**Calculated density, volume per atom and minimum direct gap for crystals of space group Imm2 that contain phosphorus**

Table of density, volume per atom and minimum direct gap, calculated with WC in SIESTA 5.4.2, covering 10 crystals of space group Imm2 that contain phosphorus.

| crystal | density (g/cm³) | volume per atom (Å³) | minimum direct gap (eV) |
|---|---|---|---|
| Al2GaAsP2 | 3.36 | 21.45 | 1.6 |
| AlIn2SbP2 | 4.53 | 26.89 | 0.3 |
| Al3SbAsP | 3.51 | 24.35 | 1.1 |
| Ga5As3P2 | 4.78 | 22.08 | 0.8 |
| Ga3SbAsP | 5.01 | 24.12 | 0.2 |
| Al3As2P | 3.23 | 22.44 | 1.5 |
| Al5As3P2 | 3.15 | 22.23 | 1.4 |
| Al3Ga2As4P | 4.02 | 22.75 | 1.2 |
| GaIn2AsP2 | 4.86 | 24.85 | 0.4 |
| Al5AsP4 | 2.62 | 21.17 | 1.3 |

The largest volume per atom in the table is that of AlIn2SbP2 (26.89 Å³), the smallest that of Al5AsP4 (21.17 Å³). On the whole, crystals with a larger minimum direct gap have a smaller volume per atom, though not without exception. Compare Al3As2P with Ga5As3P2: Al3As2P has the larger minimum direct gap (1.5 eV against 0.8 eV) but the larger volume per atom (22.44 Å³ against 22.08 Å³).